To get a feel for how such data can be read, we start from a table of 9 crystals of space group P31m. Their lattice parameter c, effective electron mass and elastic constant C11 were calculated with PBE in the unnamed plane-wave code.

```
crystal         c (Å)  electron mass (mₑ)  C11 (GPa)
Mg3Zn3TeSe3S2  6.7473                0.14       78.8
Zn3Cd3TeSe3S2  6.9060                0.09       74.5
GaB5P6         5.4836                0.31      326.1
Al6As3P2N      6.2671                0.17      151.3
GaIn5P6        6.8153                0.05      109.5
Mg6Te2SeS3     6.8957                0.24       67.1
ScAl2In3N6     5.4922                0.19      235.4
Zn6Te2SeS3     6.6613                0.13       91.8
Al5GaN6        5.0625                0.28      363.4
```

There is a clear inverse trend between the lattice parameter c and the elastic constant C11. On the whole, the crystals with a larger lattice parameter c show a lower elastic constant C11. We should not expect the rule to hold for every pair. For Zn3Cd3TeSe3S2 and Mg6Te2SeS3, the lattice parameter c values are 6.9060 Å and 6.8957 Å, so Zn3Cd3TeSe3S2 has the larger one, but the elastic constant C11 values are 74.5 GPa and 67.1 GPa, and the elastic constant C11 of Zn3Cd3TeSe3S2 is higher. It can also help to split the table into groups. The 4 crystals that contain sulfur have a mean elastic constant C11 of 78.0 GPa, while the rest have a mean of 237.1 GPa.